Distance to the site's neighbours and change in volume per atom for a set of lead-doped crystals that contain magnesium

Calculations with PBEsol in VASP 6.6.1 provided the distance to the site's neighbours and change in volume per atom of the 15 lead-doped crystals that contain magnesium in the table.

| crystal | crystal structure | defect | mean distance to neighbours (Å) | change in volume (%) |
|---|---|---|---|---|
| Mg3Sc | Cu3Au type | Pb-doped, cell of 32 atoms | 3.16 | -0.07 |
| Mg | hcp | Pb-doped, cell of 36 atoms | 3.20 | 0.46 |
| LiMg2 | P-3m1 | Pb-doped, cell of 24 atoms | 3.18 | 0.67 |
| LiMg7 | P-6m2 | Pb-doped, cell of 24 atoms | 3.17 | 0.72 |
| MgNi2Sb | Heusler | Pb-doped, cell of 32 atoms | 2.73 | 0.73 |
| Mg4AlSb | R-3m | Pb-doped, cell of 24 atoms | 3.16 | 1.34 |
| MgAl4 | P-1 | Pb-doped, cell of 35 atoms | 3.02 | 1.64 |
| MgZn2 | P6_3/mmc | Pb-doped, cell of 36 atoms | 3.11 | 1.99 |
| MgAl3 | Cmmm | Pb-doped, cell of 32 atoms | 3.03 | 2.57 |
| Mg2C | antifluorite | Pb-doped, cell of 48 atoms | 2.59 | 2.70 |
| Na2MgC2O6 | R-3 | Pb-doped, cell of 44 atoms | 2.61 | 3.42 |
| Mg2WB6 | P6/mmm | Pb-doped, cell of 36 atoms | 2.65 | 3.70 |
| MgVCrO4 | Imma | Pb-doped, cell of 28 atoms | 2.33 | 5.60 |
| MgAlInO4 | R3m | Pb-doped, cell of 28 atoms | 2.19 | 6.08 |
| MgZnAl4O8 | F-43m | Pb-doped, cell of 28 atoms | 2.25 | 6.59 |

The change in volume per atom ranges from -0.07 % for Pb-doped Mg3Sc to 6.59 % for Pb-doped MgZnAl4O8. Crystals with a larger distance to the site's neighbours tend to have a smaller change in volume per atom, although not without exception. Compared with Pb-doped MgNi2Sb, Pb-doped MgZn2 has a larger distance to the site's neighbours (3.11 Å against 2.73 Å) and nevertheless a larger change in volume per atom (1.99 % against 0.73 %). Averaged over the 4 crystals that contain oxygen, the change in volume per atom is 5.42 %, while the other crystals give a mean of 1.50 %.